Calculated mean nearest-neighbour distance, band gap and effective hole mass of crystals that contain phosphorus

Calculated values of mean nearest-neighbour distance, band gap and effective hole mass are given for 6 crystals that contain phosphorus. All calculations were carried out in the unnamed code at the r2SCAN+SOC level.

```
crystal        structure  mean nearest-neighbour distance (Å)  band gap (eV)  hole mass (mₑ)
ZnAlPSe              R3m                               2.3709          2.412             0.3
Cd2SiGeP4            I-4                               2.3433          1.611             0.3
Cd2SiGeAs2P2          C2                               2.3778          1.160             0.2
Al3SbAsP            P3m1                               2.4510          0.634             0.3
Zn3In3As2PTe3         Cm                               2.5033          0.535             0.2
B3SbAsP             P3m1                               2.0403          0.522             0.2
```

Crystals with a larger band gap tend to have a larger effective hole mass as well. One deviation is found for Cd2SiGeAs2P2 and Al3SbAsP. The band gap is 1.160 eV for Cd2SiGeAs2P2 and 0.634 eV for Al3SbAsP, while the effective hole mass is 0.2 mₑ and 0.3 mₑ, so the effective hole mass of Cd2SiGeAs2P2 is smaller despite its larger band gap. The largest band gap in the table is found for ZnAlPSe (2.412 eV), the smallest for B3SbAsP (0.522 eV).